Listed below are 13 crystals of space group Fm-3m together with their lattice parameter a, effective electron mass and formation energy, as calculated with r2SCAN+rVV10 in the unnamed plane-wave code.

```
crystal    a (Å)  electron mass (mₑ)  formation energy (eV/atom)
TiSnPb2O6  7.988                0.30                       -2.11
TaAlPb2O6  7.824                0.28                       -2.50
Ba2TiPbO6  8.241                0.37                       -2.74
Mg2TaAlO6  7.554                0.34                       -2.75
Ba2TaAsO6  8.268                0.70                       -2.75
Sr2HfPbO6  8.313                0.34                       -2.79
Ba2ZrPbO6  8.455                0.38                       -2.84
K2TaNbO6   7.968                0.42                       -2.90
Sr2HfSnO6  8.153                0.36                       -3.12
Sr2HfGeO6  7.877                0.87                       -3.16
SrGeF6     8.382                0.63                       -3.32
Ba2TaAlO6  7.950                0.91                       -3.38
Sr2ZrHfO6  8.245                0.50                       -3.64
```

On the whole, the formation energy is lower in crystals whose effective electron mass is larger, although not in every case. The tendency breaks down for Ba2TaAsO6 and Sr2HfSnO6: Ba2TaAsO6 has the larger effective electron mass of the two (0.70 mₑ against 0.36 mₑ), yet its formation energy (-2.75 eV/atom) is higher than that of Sr2HfSnO6 (-3.12 eV/atom). Of the crystals in the table, TiSnPb2O6 has the highest formation energy, at -2.11 eV/atom, and Sr2ZrHfO6 the lowest, at -3.64 eV/atom. In the series Sr2HfGeO6 -3.16 eV/atom, Sr2HfSnO6 -3.12 eV/atom, Sr2HfPbO6 -2.79 eV/atom, only one element changes, moving down a group of the periodic table, and the formation energy rises at every step.